## Outward shift of the neighbours, maximum shift of a host atom and defect formation energy calculated for point defects in crystals that contain titanium

For 8 point defects in crystals that contain titanium, we calculated the outward shift of the neighbours, maximum shift of a host atom and defect formation energy with MACE-MPA-0+D3(BJ), using MACE. The results are collected in the table below.

\begin{tabular}{lrrrrr}
\hline
crystal & crystal structure & defect & mean outward shift of neighbours (Å) & max. shift of a host atom (Å) & defect formation energy (eV) \\
\hline
TiPtSn & half-Heusler & Sn vacancy, cell of 23 atoms & -0.040 & 0.04 & 4.0 \\
Ba3HfTi2O9 & Pmm2 & Ba vacancy (site 2 of 2), cell of 29 atoms & 0.039 & 0.11 & 9.0 \\
Ti2Sn2SeS7 & P3m1 & Sn-on-Ti antisite (next to 6 S), cell of 36 atoms & 0.109 & 0.11 & 2.6 \\
SrTiO3 & Amm2 & Sr vacancy, cell of 29 atoms & 0.079 & 0.12 & 8.8 \\
TiSnS4 & Imma & Sn-on-Ti antisite, cell of 36 atoms & 0.115 & 0.13 & 2.5 \\
BaSrTi2O6 & Cm & Ti vacancy (site 2 of 2), cell of 29 atoms & 0.106 & 0.22 & 14.1 \\
Sr2ZrTiO6 & I4/m & Zr vacancy, cell of 39 atoms & 0.022 & 0.64 & 15.1 \\
ZrHf2TiO8 & C2/m & Hf vacancy, cell of 35 atoms & 0.209 & 1.20 & 15.3 \\
\hline
\end{tabular}

As a rule, though not without exceptions, the crystals with the larger maximum shifts of a host atom also show the higher defect formation energies. Compared with the Ba vacancy in Ba3HfTi2O9, the Sn-on-Ti antisite in TiSnS4 has a larger maximum shift of a host atom (0.13 Å versus 0.11 Å) but a defect formation energy that is lower (2.5 eV versus 9.0 eV), contrary to the general tendency. A mean maximum shift of a host atom of 0.46 Å is found for the 5 crystals that contain oxygen, compared with 0.09 Å for the rest. The values of the maximum shift of a host atom span a range between the Sn vacancy in TiPtSn, at 0.04 Å, and the Hf vacancy in ZrHf2TiO8, at 1.20 Å.